## Table of work function, density of states near the Fermi level and surface energy for films that contain aluminium

The table below lists the work function, density of states near the Fermi level and surface energy of 12 films that contain aluminium, calculated with PBE in the unnamed plane-wave code.

```
crystal,crystal structure,film,work function (eV),DOS within 0.2 eV of the Fermi level (states/eV per atom),surface energy (J/m²)
AlAgTe2(11-20),R-3m,6.1 Å,4.454,0.316,0.42
Al4Cu3(100),C2/m,4.3 Å,4.313,0.363,1.02
Al4SiC2(11-20),R-3m,5.3 Å,4.204,0.098,1.22
Al2Cu(100),I4/mcm,15.2 Å,4.393,0.380,1.33
Al4Ni3(001),C2/m,13.7 Å,4.396,0.516,1.39
Al2Co(001),I4/mmm,4.1 Å,3.809,1.371,1.55
AlNiCu(010),Cm,5.5 Å,4.317,0.533,1.58
Zr2Al(101),I4/mcm,4.2 Å,3.835,1.490,1.65
TiAl(110),P4/mmm,8.0 Å,4.048,1.111,1.66
AlRh(110),CsCl type,12.7 Å,4.888,0.325,1.78
AlW2N(10-10),P6_3/mmc,7.4 Å,4.126,0.626,2.50
Nb2AlC(10-10),P6_3/mmc,13.5 Å,3.993,0.552,2.81
```

The work function and the density of states near the Fermi level broadly move in opposite directions: crystals with a larger work function mostly show a lower density of states near the Fermi level. Al4Ni3(001) and Al4SiC2(11-20) go against this tendency. Al4Ni3(001) has the larger work function (4.396 eV against 4.204 eV), yet its density of states near the Fermi level is higher (0.516 states/eV per atom against 0.098 states/eV per atom). Of the crystals listed, Zr2Al(101) has the highest density of states near the Fermi level (1.490 states/eV per atom) and Al4SiC2(11-20) the lowest (0.098 states/eV per atom).